**The layer spacing and band gap of sheets that contain selenium**

In the following table, 6 sheets that contain selenium are compared by their layer spacing and band gap, each value calculated with PBEsol+D3(BJ) in GPAW.

| crystal | form | layer spacing (Å) | band gap (eV) |
|---|---|---|---|
| GaSe | turned 180°, Se over a hollow | 7.6992 | 1.6 |
| Ga2SeS | 4 layers | 7.6195 | 1.4 |
| Al2SeS | 3 layers | 7.8599 | 1.3 |
| In2SeS | parallel, S over a hollow | 7.9844 | 1.3 |
| Ga2TeSe | turned 180°, Se over a hollow | 7.8127 | 1.0 |
| BiSbTeSe2 | parallel, Se over Te | 9.3931 | 0.5 |

Where the band gap is larger, the layer spacing is mostly smaller. An exception to the tendency is found in In2SeS and Ga2TeSe, where the band gap is larger for In2SeS (1.3 eV versus 1.0 eV) while the layer spacing of In2SeS is larger (7.9844 Å versus 7.8127 Å). With 9.3931 Å, BiSbTeSe2 shows the largest layer spacing of the set, whereas Ga2SeS, at 7.6195 Å, shows the smallest layer spacing.